**Gallium-doped crystals that contain oxygen: calculated maximum atomic spin moment, substitution energy and maximum gap near the Fermi level**

The table below lists the maximum atomic spin moment, substitution energy and maximum gap near the Fermi level of 9 gallium-doped crystals that contain oxygen, calculated at the PBEsol level with VASP.

| crystal | crystal structure | defect | max. spin moment of an atom (μB) | substitution energy (eV) | max. gap near the Fermi level (eV) |
|---|---|---|---|---|---|
| MgSnO2 | P2_1/m | Ga-doped, cell of 32 atoms | 0.2 | 0.73 | 0.514 |
| Sr2MnO4 | I4/mmm | Ga-doped, cell of 28 atoms | 2.5 | 1.19 | 0.699 |
| MnCO3 | R-3c | Ga-doped, cell of 40 atoms | 4.5 | 1.29 | 0.811 |
| MnSi2O5 | C2/c | Ga-doped, cell of 32 atoms | 4.4 | 3.11 | 1.219 |
| GeSn3O8 | P2 | Ga-doped, cell of 24 atoms | 0.1 | 1.63 | 1.372 |
| Si2SnO6 | C2 | Ga-doped, cell of 36 atoms | 0.1 | 1.16 | 3.284 |
| SiGeN2O | P2_1 | Ga-doped, cell of 30 atoms | 0.1 | 4.25 | 3.480 |
| TiSiO4 | C2 | Ga-doped, cell of 36 atoms | 0.1 | 5.64 | 3.889 |
| TiSi2O6 | C2 | Ga-doped, cell of 36 atoms | 0.1 | 6.13 | 4.151 |

The maximum gap near the Fermi level and the substitution energy tend to increase together, so that crystals whose maximum gap near the Fermi level is larger mostly show a higher substitution energy. Not all pairs follow the trend. For Ga-doped Si2SnO6, the maximum gap near the Fermi level is larger than for Ga-doped MnCO3 (3.284 eV against 0.811 eV), while the substitution energy of Ga-doped Si2SnO6 (1.16 eV) is lower than that of Ga-doped MnCO3 (1.29 eV). The largest maximum gap near the Fermi level in the table is found for Ga-doped TiSi2O6, at 4.151 eV, and the smallest for Ga-doped MgSnO2, at 0.514 eV. The 5 crystals that contain silicon have a mean maximum gap near the Fermi level of 3.205 eV, while the remaining ones average 0.849 eV. The defects considered here are neutral, with energies given for atoms exchanged with the pure elements.